The table below lists the substitution energy and density of states near the Fermi level of 11 point defects in crystals that contain vanadium, all calculated with r2SCAN in VASP 6.6.1.

| crystal | crystal structure | defect | substitution energy (eV) | DOS within 0.4 eV of the Fermi level (states/eV per atom) |
|---|---|---|---|---|
| V3GeN | Cmcm | C-doped, cell of 30 atoms | 1.2 | 0.714 |
| V3Ni | Pm-3n | Mo-doped, cell of 32 atoms | 0.4 | 1.276 |
| Zr3VC4 | Pm-3m | Ta-doped, cell of 32 atoms | -1.7 | 0.328 |
| VRuN | I-4m2 | O-doped, cell of 30 atoms | -1.6 | 0.731 |
| V5SiB2 | I4/mcm | O-doped, cell of 32 atoms | -0.8 | 0.371 |
| V3Si | Pm-3n | Mn-doped, cell of 32 atoms | 0.1 | 1.117 |
| TiVGe4 | F222 | Nb-doped, cell of 36 atoms | -0.6 | 0.418 |
| TiVSiGe | Pmm2 | Ta-doped, cell of 32 atoms | 0.6 | 0.586 |
| ZrV2 | cubic Laves | Ta-doped, cell of 24 atoms | -0.5 | 1.796 |
| V3Pt | Pm-3n | Ta-doped, cell of 32 atoms | 0.2 | 1.142 |
| VB2 | P6/mmm | Cr-doped, cell of 24 atoms | 1.6 | 0.379 |

The highest density of states near the Fermi level in the table belongs to Ta-doped ZrV2 (1.796 states/eV per atom), the lowest to Ta-doped Zr3VC4 (0.328 states/eV per atom). If the crystals are sorted by density of states near the Fermi level, their substitution energy shows no clear pattern.